The table below gives mean nearest-neighbour distance and effective electron mass for 13 crystals that contain tin. All values were obtained from PBE calculations carried out in GPAW.

```
crystal            mean nearest-neighbour distance (Å)  electron mass (mₑ)
Cs2Sn4Br5Cl5 (Cm)                                 2.83               0.644
Si3SnO8 (P2/m)                                    1.83               0.376
SiGe2SnO8 (P2/m)                                  1.89               0.237
Hf2GeSnO8 (Immm)                                  2.00               0.325
SiSn3O8 (R-3)                                     1.92               0.157
Sr3SnSe (P3m1)                                    3.22               0.167
SrAl2SnO6 (R32)                                   1.98               0.250
Ca2TiSnO6 (I4/m)                                  2.07               0.711
MgZnSn2O6 (R3)                                    2.06               0.234
Cs2GeSnI6 (P4/m)                                  3.24               0.126
Ge3SnO8 (Cmmm)                                    1.93               0.184
MgZn2CdSn2O8 (Pm)                                 2.00               0.213
Si3GeSn2N8 (Pm)                                   1.80               0.325
```

The effective electron mass does not follow the mean nearest-neighbour distance in any evident way here. The values of the mean nearest-neighbour distance span a range between Si3GeSn2N8, at 1.80 Å, and Cs2GeSnI6, at 3.24 Å.